# Density and density of states near the Fermi level of crystals that contain gold

Here are 15 crystals that contain gold with their density and density of states near the Fermi level. The values come from PBEsol calculations run in Quantum ESPRESSO 7.5.

| crystal | structure | density (g/cm³) | DOS within 0.2 eV of the Fermi level (states/eV per atom) |
|---|---|---|---|
| CoAu3 | Cu3Au type | 17.35 | 1.58 |
| In2Co2Au | P3m1 | 10.94 | 1.31 |
| AuW | CsCl type | 19.44 | 1.26 |
| Zr2InNiAu | Cmmm | 10.02 | 0.58 |
| AuO2 | I4_1/amd | 9.26 | 0.38 |
| ScAlCdAu | F-43m | 8.70 | 0.34 |
| Ag2AuBi | P-6m2 | 12.65 | 0.32 |
| InAu3 | Pmmn | 16.43 | 0.31 |
| InAgAu2 | Amm2 | 14.45 | 0.31 |
| AlGaAu | half-Heusler | 8.93 | 0.29 |
| Au2Ge | P6_3/mmc | 14.69 | 0.29 |
| Zn3Au | R-3m | 10.95 | 0.27 |
| Mn2NiAuSb2 | R3m | 8.95 | 0.27 |
| LiAlAgAu | F-43m | 9.05 | 0.26 |
| Au2Bi | cubic Laves | 15.99 | 0.22 |

I don't see any clear relation between density of states near the Fermi level and density in this table. The density runs from 8.70 g/cm³ for ScAlCdAu up to 19.44 g/cm³ for AuW.